## Calculated values of formation energy, elastic constant C12 and mean nearest-neighbour distance across crystals that contain potassium

The table below lists the calculated formation energy, elastic constant C12 and mean nearest-neighbour distance of 17 crystals that contain potassium. All values were obtained with PET-MAD-S 1.6 in UPET.

\begin{tabular}{lrrr}
\hline
crystal & formation energy (eV/atom) & C12 (GPa) & mean nearest-neighbour distance (Å) \\
\hline
KBa6Sc (P-6m2) & 0.265 & 42.98 & 4.1939 \\
K2Mg3Ga3 (R3m) & 0.136 & 22.91 & 3.0893 \\
KGaHg2 (F-43m) & -0.010 & 26.58 & 3.2366 \\
KNaGa3 (I4/mmm) & -0.197 & 11.30 & 2.8282 \\
K2InAs (P6\_3/mmc) & -0.296 & 50.91 & 3.2528 \\
K2NaAu3Sb2 (R-3m) & -0.456 & 13.80 & 3.0159 \\
K4BeAsP (R3m) & -0.545 & 12.70 & 2.7635 \\
K4CdSb2 (R-3m) & -0.574 & 7.50 & 3.1870 \\
K2CaIN (P4/mmm) & -0.743 & 0.30 & 2.8013 \\
K5AgTe3 (P-62m) & -0.977 & 17.26 & 3.1546 \\
KPb2PCl2 (P-6m2) & -1.090 & 26.10 & 3.0110 \\
KZrPBr2 (P-6m2) & -1.476 & 54.55 & 2.7474 \\
KBaI3 (P4/mbm) & -1.981 & 15.33 & 3.4745 \\
KAgF2 (P-3m1) & -1.985 & 41.89 & 2.5459 \\
KBiF6 (P4\_2/mcm) & -2.398 & 26.27 & 2.0782 \\
K2Na3F5 (I4/mmm) & -2.906 & 34.93 & 2.3163 \\
KAlF4 (I-4m2) & -3.534 & 25.79 & 1.8676 \\
\hline
\end{tabular}

Of all the entries, KZrPBr2 reaches the highest elastic constant C12, 54.55 GPa, whereas K2CaIN shows the lowest, 0.30 GPa. Sorting the crystals by formation energy brings no visible order to their elastic constant C12. With an almost equal formation energy, −1.981 eV/atom for KBaI3 and −1.985 eV/atom for KAgF2, the two crystals still differ clearly in their elastic constant C12: 15.33 GPa against 41.89 GPa. Some of these crystals exist only on paper, and calculations of this kind cannot show whether all of them can be made.